Computed mean nearest-neighbour distance and band gap for crystals that contain oxygen

Calculated values, vdW-DF2 in VASP: mean nearest-neighbour distance and band gap for 10 crystals that contain oxygen, one row per crystal.

\begin{tabular}{lrrr}
\hline
crystal & structure & mean nearest-neighbour distance (Å) & band gap (eV) \\
\hline
CO2 & Pa-3 & 1.1761 & 6.44 \\
CSO & R3m & 1.3072 & 4.50 \\
SeCO & R3m & 1.3632 & 3.66 \\
Al2O3 & C2/m & 1.8161 & 4.45 \\
Al2O3 & R-3c & 1.8866 & 5.73 \\
NaNbO3 & R-3 & 2.0102 & 3.89 \\
Zr3O & R-3c & 2.3193 & 0.00 \\
Mg4SeO3 & Pm-3m & 2.3655 & 3.06 \\
Rb2Li2Br2O & I4/mmm & 2.6797 & 1.74 \\
Cs2Rb2Br2O & I4/mmm & 3.0199 & 0.00 \\
\hline
\end{tabular}

Cs2Rb2Br2O has the largest mean nearest-neighbour distance in the table (3.0199 Å), and CO2 has the smallest mean nearest-neighbour distance (1.1761 Å). As a rough rule, a larger mean nearest-neighbour distance comes with a smaller band gap in these crystals. One exception is Al2O3 (R-3c): its mean nearest-neighbour distance is larger than that of SeCO (1.8866 Å against 1.3632 Å), yet its band gap is larger (5.73 eV against 3.66 eV).